### Calculated volume per atom, density of states near the Fermi level and formation energy for crystals of space group P-6m2

We take 8 crystals of space group P-6m2 and compare their volume per atom, density of states near the Fermi level and formation energy, calculated with LDA using SIESTA 5.4.2.

| crystal | volume per atom (Å³) | DOS within 0.2 eV of the Fermi level (states/eV per atom) | formation energy (eV/atom) |
|---|---|---|---|
| Hf2CN | 11.60 | 0.2 | −1.62 |
| Na2NCl | 17.47 | 0.3 | −1.14 |
| GaAuS2 | 21.85 | 0.3 | −0.17 |
| LiAl7 | 15.83 | 0.4 | 0.00 |
| Al5CuRu4 | 13.42 | 0.5 | −0.39 |
| TaCo6Mo | 11.04 | 0.9 | −0.27 |
| ScNbSe4 | 21.92 | 1.1 | −0.99 |
| MnFe3 | 9.70 | 1.1 | −0.13 |

Looking at volume per atom, the range runs from 9.70 Å³ for MnFe3 up to 21.92 Å³ for ScNbSe4. Plot formation energy against volume per atom for this set and you get a scatter without an obvious trend. GaAuS2 and ScNbSe4 match in volume per atom, 21.85 Å³ to 21.92 Å³, yet differ clearly in formation energy, −0.17 eV/atom to −0.99 eV/atom.